Calculated values of the volume per atom and band gap are reported here for 14 crystals that contain phosphorus. All calculations were carried out in CP2K at the LDA level.

| crystal | volume per atom (Å³) | band gap (eV) |
|---|---|---|
| B2PN (P4/mmm) | 7.866 | 0.00 |
| B4SbP3 (P-43m) | 12.699 | 0.95 |
| Mo3As2P (P-62c) | 15.018 | 0.00 |
| Al4P3N (P-43m) | 16.967 | 0.49 |
| Sc2AlP3 (P-6m2) | 17.378 | 0.00 |
| Ga7As2P3N2 (Cm) | 17.517 | 0.43 |
| Al3GaAsP3 (R3m) | 20.491 | 1.33 |
| Al4AsP3 (Pmm2) | 20.555 | 1.27 |
| P4Te3 (R-3m) | 21.668 | 0.00 |
| AsPTe2Se (R3m) | 24.373 | 0.35 |
| Ga2In4Sb3AsP2 (P1) | 27.463 | 0.00 |
| Sb2PI2Cl (Pmc2_1) | 28.914 | 0.36 |
| In2SbP (R3m) | 29.177 | 0.00 |
| Ca2PBr (P-6m2) | 30.047 | 1.32 |

The values show no evident connection between the band gap and the volume per atom. Although Al3GaAsP3 and Ca2PBr have almost equal band gaps (1.33 eV and 1.32 eV), their volumes per atom are clearly different, at 20.491 Å³ and 30.047 Å³. It is known that band gaps from LDA are usually smaller than those measured. Whether every one of these crystals can be made cannot be determined from such calculations. Some are known only on paper.